**Calculated basal-plane phonon-limited resistivities at 300 K of crystals of two elements**

Calculations with PBEsol in the unnamed code gave the basal-plane phonon-limited resistivities at 300 K of 18 crystals of two elements. The table below shows the results. Unlike the other values, the mean atomic mass follows directly from the formula.

| crystal | mean atomic mass (u) | basal-plane phonon-limited resistivity at 300 K (μΩ cm) |
|---|---|---|
| Au3Pt (I4/mmm) | 196.5 | 2.7 |
| Al4Ag (I4/m) | 43.2 | 6.8 |
| IrSn (NiAs type) | 155.5 | 7.9 |
| AlCu (P3m1) | 45.3 | 7.9 |
| NbB2 (I4_1/amd) | 38.2 | 8.2 |
| Nb2W (P-3m1) | 123.2 | 9.2 |
| Li3Al2 (R-3m) | 15.0 | 9.2 |
| Li3In2 (R-3m) | 50.1 | 10.1 |
| Ta2W (P-3m1) | 181.9 | 10.7 |
| MoP (WC type) | 63.5 | 11.5 |
| Nb7W (I4/mmm) | 104.3 | 14.7 |
| W3Mo (P4_2/mmc) | 161.9 | 15.3 |
| Al5Pd (I4/mcm) | 40.2 | 20.3 |
| Hf2C (R-3m) | 123.0 | 20.8 |
| TiW7 (P-4m2) | 166.8 | 31.3 |
| TiAl (P-3m1) | 37.4 | 34.3 |
| Ti5Ir3 (P4/mmm) | 102.0 | 38.2 |
| NbGe2 (P6_222) | 79.4 | 59.6 |

In this table, the basal-plane phonon-limited resistivity at 300 K and the mean atomic mass show no clear relation. The 3 crystals that contain titanium have a mean basal-plane phonon-limited resistivity at 300 K of 34.6 μΩ cm. The others have a mean of 14.3 μΩ cm. NbGe2 has the highest basal-plane phonon-limited resistivity at 300 K in the table (59.6 μΩ cm). The lowest belongs to Au3Pt (2.7 μΩ cm).